This section reports calculated surface energy, mean nearest-neighbour distance and electron affinity for 8 films with (11-20) faces that contain fluorine. All values come from PBEsol calculations carried out in GPAW.

```
crystal,crystal structure,film,surface energy (J/m²),mean nearest-neighbour distance (Å),electron affinity (eV)
CsBiF6(11-20),R-3,4.0 Å,0.1,2.132,5.8
KAsF6(11-20),R-3,3.7 Å,0.1,1.886,3.8
TiTl2F6(11-20),P-3m1,5.9 Å,0.2,2.051,3.6
CaCdF4(11-20),R-3m,3.8 Å,0.5,2.217,3.1
Cs2SnF6(11-20),P-3m1,12.6 Å,0.3,2.199,2.7
SrCdF4(11-20),R-3m,5.9 Å,0.5,2.306,2.6
KLuF4(11-20),R-3m,5.9 Å,0.3,2.193,2.0
LuF3(11-20),P-3m1,7.7 Å,0.5,2.135,2.0
```

The mean nearest-neighbour distance ranges from 1.886 Å for KAsF6(11-20) up to 2.306 Å for SrCdF4(11-20). On balance, a larger mean nearest-neighbour distance goes with a higher surface energy in this set. One departure from the trend involves Cs2SnF6(11-20) and LuF3(11-20). The mean nearest-neighbour distance is 2.199 Å for Cs2SnF6(11-20) and 2.135 Å for LuF3(11-20), whereas the surface energy is 0.3 J/m² and 0.5 J/m² respectively, so the surface energy of Cs2SnF6(11-20) is lower despite its larger mean nearest-neighbour distance. A near match in mean nearest-neighbour distance, 2.132 Å for CsBiF6(11-20) and 2.135 Å for LuF3(11-20), does not carry over to the surface energy, which is 0.1 J/m² and 0.5 J/m² respectively.